A survey of surface energy and density of states near the Fermi level in films with (100) faces

Here we compare 11 films with (100) faces in terms of their surface energy and density of states near the Fermi level. The values were computed with PBEsol, using VASP.

```
crystal,crystal structure,film,surface energy (J/m²),DOS within 0.2 eV of the Fermi level (states/eV per atom)
FeNi3(100),Pmmn,6.0 Å,2.356,1.18
LaFeSi(100),P4/nmm,6.1 Å,1.472,1.03
YMnSi(100),P4/nmm,7.7 Å,1.774,0.95
ThCo2Sn2(100),P4/nmm,8.8 Å,1.176,0.86
GaMoAs(100),I4mm,6.6 Å,2.052,0.76
Mn2AlB2(100),Cmmm,10.1 Å,3.562,0.59
CoPtSi2(100),Pmn2_1,8.6 Å,2.231,0.52
ScTaB2(100),Pmn2_1,6.3 Å,2.918,0.42
TaWN2(100),Pmn2_1,9.2 Å,1.586,0.40
Sr2CdPt2(100),Immm,4.5 Å,0.774,0.39
W2MoSi6(100),C2/m,17.6 Å,2.755,0.24
```

Of the crystals in the table, FeNi3(100) has the highest density of states near the Fermi level, at 1.18 states/eV per atom, and W2MoSi6(100) the lowest, at 0.24 states/eV per atom. No clear connection between the density of states near the Fermi level and the surface energy emerges from these data.